Films with (110) faces, calculated band gap, ionisation energy and electron affinity

For 15 films with (110) faces, the band gap, ionisation energy and electron affinity were calculated with LDA in GPAW and are given in the table. Before these calculations, each structure was relaxed with PBEsol.

```
crystal	crystal structure	film	band gap (eV)	ionisation energy (eV)	electron affinity (eV)
PbTe(110)	rock salt	11.4 Å	0.2	4.768	4.56
AlP(110)	zinc blende	5.8 Å	0.3	5.619	5.31
SnO2(110)	rutile	10.1 Å	0.6	7.470	6.84
Na2Mg2SbAs(110)	Pmma	9.0 Å	0.8	4.252	3.46
In2Tl3I5(110)	–	15 Å, In at the surface	0.9	5.186	4.24
Hg2SeS(110)	Pmc2_1	3.7 Å	1.0	5.465	4.50
InAlN2(110)	I-42d	6.6 Å	1.0	5.586	4.61
InP(110)	zinc blende	12.5 Å	1.0	5.302	4.26
SiGe(110)	zinc blende	7.8 Å, H-capped	1.2	4.571	3.33
CdS(110)	zinc blende	12.5 Å	1.3	6.174	4.84
CuInS2(110)	I-42d	3.9 Å	1.4	5.475	4.06
Li3Ag2I5(110)	–	10 Å, Ag at the surface	1.6	6.109	4.52
GaN(110)	zinc blende	7.9 Å	1.6	6.115	4.52
Zn2TeSe(110)	–	8 Å, Te at the surface	1.6	5.217	3.59
LiInSe2(110)	I-42d	8.4 Å	1.7	6.188	4.45
```

The highest ionisation energy in the table belongs to SnO2(110) (7.470 eV), the lowest to Na2Mg2SbAs(110) (4.252 eV). Crystals with a higher ionisation energy mostly have a larger electron affinity as well. Compare CuInS2(110) with PbTe(110): ionisation energy 5.475 eV against 4.768 eV, electron affinity 4.06 eV against 4.56 eV. The ionisation energy of CuInS2(110) is higher, yet its electron affinity is smaller.